**Maximum atomic spin moment, maximum shift of a host atom, outward shift of the neighbours and gap between filled and empty levels across point defects in crystals that contain indium**

Below are maximum atomic spin moment, maximum shift of a host atom, outward shift of the neighbours and gap between filled and empty levels of 7 point defects in crystals that contain indium. None of the values is measured. They were computed in the unnamed plane-wave code with r2SCAN+D4.

```
crystal,crystal structure,defect,max. spin moment of an atom (μB),max. shift of a host atom (Å),mean outward shift of neighbours (Å),gap between filled and empty levels (eV)
InGaZnO4,Imma,"Zn-on-In antisite, cell of 28 atoms",0.1,0.08,-0.07,0.000
AlGa3In2N6,P3m1,"In vacancy (site 1 of 2), cell of 35 atoms",0.6,0.17,0.03,0.236
MgIn2O4,spinel,"Mg vacancy, cell of 27 atoms",0.5,0.18,0.17,0.271
GaInN2,R3m,"In vacancy, cell of 27 atoms",0.6,0.20,0.04,0.662
InAs,zinc blende,"As vacancy, cell of 31 atoms",0.0,0.29,-0.29,0.000
Ga3InS4,P3m1,"Ga vacancy (site 1 of 3), cell of 31 atoms",0.1,0.71,0.01,0.000
In4AsPO10,P1,"In vacancy (site 4 of 4), cell of 31 atoms",0.1,0.89,0.10,0.220
```

Sorting by maximum atomic spin moment roughly sorts by gap between filled and empty levels too. The crystals with a larger maximum atomic spin moment mostly show a larger gap between filled and empty levels. The trend fails for the In vacancy in AlGa3In2N6 and the Mg vacancy in MgIn2O4. By maximum atomic spin moment, the In vacancy in AlGa3In2N6 is ahead: 0.6 μB against 0.5 μB. By gap between filled and empty levels, the result is smaller for the In vacancy in AlGa3In2N6: 0.236 eV against 0.271 eV.